**Computed formation energy and mean nearest-neighbour distance of crystals of space group Pmmn**

The table below lists the formation energy and mean nearest-neighbour distance of 10 crystals of space group Pmmn, all calculated with r2SCAN in VASP.

\begin{tabular}{lrr}
\hline
crystal & formation energy (eV/atom) & mean nearest-neighbour distance (Å) \\
\hline
TiVSiGe & -0.355 & 2.52 \\
Li6BiSb & -0.699 & 2.83 \\
Zr2SiC & -0.764 & 2.38 \\
CsAg2IBrCl & -1.056 & 2.83 \\
MgSnO2 & -1.859 & 2.14 \\
SiGeSn2O8 & -2.051 & 1.86 \\
SiGe2SnO8 & -2.061 & 1.85 \\
MgZnO2 & -2.301 & 2.11 \\
ZrGeO4 & -2.546 & 1.94 \\
NaV2O5 & -2.592 & 1.82 \\
\hline
\end{tabular}

Sorting the table by formation energy shows the mean nearest-neighbour distance mostly rising with it, so crystals with a higher formation energy usually have a larger mean nearest-neighbour distance. The tendency does not hold for SiGeSn2O8 and MgZnO2. Although the formation energy of SiGeSn2O8 is higher (-2.051 eV/atom against -2.301 eV/atom), its mean nearest-neighbour distance is smaller than that of MgZnO2 (1.86 Å against 2.11 Å). The same happens with SiGe2SnO8 and ZrGeO4: although the formation energy of SiGe2SnO8 is higher (-2.061 eV/atom compared with -2.546 eV/atom), the mean nearest-neighbour distance of SiGe2SnO8 is smaller, at 1.85 Å against 1.94 Å for ZrGeO4. Looking at the formation energy, the values span from -2.592 eV/atom for NaV2O5 to -0.355 eV/atom for TiVSiGe.